### Table of bulk modulus, density and volume per atom: crystals of space group P3m1 that contain carbon

For 14 crystals of space group P3m1 that contain carbon we calculated the bulk modulus, density and volume per atom with PET-MAD-S 1.6 in UPET. The values are set out in the following table.

\begin{tabular}{lrrr}
\hline
crystal & bulk modulus (GPa) & density (g/cm³) & volume per atom (Å³) \\
\hline
GeSn2C & 71.79 & 6.133 & 21.799 \\
Si3C & 114.20 & 2.748 & 14.544 \\
HfSiC2 & 170.11 & 7.317 & 13.083 \\
SiSnC2 & 172.54 & 5.384 & 13.171 \\
Nb4CS3 & 179.73 & 6.730 & 14.798 \\
Ta2SiSnC4 & 179.90 & 8.436 & 13.698 \\
NbSiC2 & 197.26 & 4.909 & 12.263 \\
TaSi2C3 & 208.53 & 6.520 & 11.594 \\
Mo3Si5C8 & 210.96 & 4.841 & 11.242 \\
VSiC2 & 211.36 & 3.917 & 10.920 \\
WSiC2 & 238.09 & 8.581 & 11.414 \\
NbWSiC & 240.99 & 10.012 & 13.137 \\
Hf3Mo3C2N4 & 263.65 & 11.123 & 11.239 \\
TaW2Mo2C5 & 292.00 & 12.437 & 10.690 \\
\hline
\end{tabular}

Crystals whose volume per atom is larger mostly show a lower bulk modulus. Ta2SiSnC4 and HfSiC2 are an exception: the volume per atom of Ta2SiSnC4 is larger (13.698 Å³ against 13.083 Å³), but its bulk modulus of 179.90 GPa is higher than that of HfSiC2 (170.11 GPa). Of the crystals listed, TaW2Mo2C5 has the highest bulk modulus (292.00 GPa) and GeSn2C the lowest (71.79 GPa).